**Computed mean nearest-neighbour distance, transverse speed of sound and band gap of selected crystals of space group P-3m1**

Listed are 9 crystals of space group P-3m1 with their mean nearest-neighbour distance, transverse speed of sound and band gap, as calculated by RPBE in SIESTA.

| crystal | mean nearest-neighbour distance (Å) | transverse speed of sound (km/s) | band gap (eV) |
|---|---|---|---|
| TiMoN2 | 2.1589 | 5.35 | 0.000 |
| Ba2AgAuBi2 | 3.2073 | 1.62 | 0.000 |
| CdPb2Se3 | 3.0471 | 1.63 | 0.751 |
| ScGaCu2O4 | 1.9420 | 2.98 | 0.783 |
| GaInCu2O4 | 1.9595 | 2.36 | 0.210 |
| CdPb2Te3 | 3.2262 | 1.59 | 0.328 |
| Lu2Mg9Sc | 3.2434 | 2.11 | 0.000 |
| HfMoN2 | 2.2440 | 3.99 | 0.000 |
| CdPb2S3 | 2.9297 | 1.88 | 1.006 |

At the ends of the range of the transverse speed of sound stand TiMoN2 (5.35 km/s) and CdPb2Te3 (1.59 km/s). A larger mean nearest-neighbour distance mostly goes with a lower transverse speed of sound. The tendency does not hold for TiMoN2 compared with ScGaCu2O4. With mean nearest-neighbour distance values of 2.1589 Å and 1.9420 Å, their transverse speeds of sound are 5.35 km/s and 2.98 km/s, so the transverse speed of sound of TiMoN2 is higher. A steady decrease of the transverse speed of sound is seen when one element is replaced by the next in its group: CdPb2S3 1.88 km/s, CdPb2Se3 1.63 km/s, CdPb2Te3 1.59 km/s.

These results do not show that every crystal listed can be made. Some of them exist only on paper.